The table lists the bulk modulus and volume per atom of 8 crystals that contain selenium, calculated with PET-OMat-S in UPET 0.3.1.

```
crystal             bulk modulus (GPa)  volume per atom (Å³)
GaIn3Hg2Se8 (C2)                 25.49                29.908
Cd5TeSe2S2 (R3m)                 44.68                29.566
Cd4TeSeS2 (Cm)                   44.75                29.474
Hg4SeS3 (P-43m)                  47.53                27.915
TaNbV2Se8 (P-1)                  49.52                21.388
Zn6TeSe5 (P3m1)                  52.52                24.608
Zn4TeSe2S (Cm)                   53.18                24.148
CuSe (zinc blende)               71.18                20.714
```

Bulk modulus and volume per atom mostly change in opposite directions, with higher bulk moduli going along with smaller volumes per atom. Compare Zn6TeSe5 and TaNbV2Se8. With 52.52 GPa, the bulk modulus of Zn6TeSe5 is higher than the 49.52 GPa of TaNbV2Se8, yet its volume per atom, 24.608 Å³, is larger than 21.388 Å³. CuSe and GaIn3Hg2Se8 mark the two ends of the range in bulk modulus, with 71.18 GPa and 25.49 GPa.